### Calculated lattice parameter a and minimum direct gap of crystals of space group Pnma that contain oxygen

Calculations with HSE06 in the unnamed code give the lattice parameter a and minimum direct gap for the 6 crystals of space group Pnma that contain oxygen in the table below. The mean atomic mass is not a result of the calculations. It follows directly from the formula of each crystal.

```
crystal  mean atomic mass (u)  a (Å)  minimum direct gap (eV)
Li2O                       10  5.044                      7.5
ZnGeO3                     37  5.071                      4.0
SrZnO2                     46  5.848                      3.8
Sr3SiO                     61  7.135                      0.8
HfO2                       70  5.533                      5.0
LaLuO3                     72  6.010                      6.4
```

There is a tendency for the lattice parameter a and the mean atomic mass to rise together: crystals with a larger lattice parameter a usually have a higher mean atomic mass. One exception: SrZnO2 has a larger lattice parameter a than HfO2 (5.848 Å against 5.533 Å), while its mean atomic mass is lower (46 u against 70 u). The lattice parameter a hardly differs between Li2O (5.044 Å) and ZnGeO3 (5.071 Å). Their mean atomic masses, however, are quite different, 10 u against 37 u. The lattice parameter a ranges from 5.044 Å for Li2O up to 7.135 Å for Sr3SiO.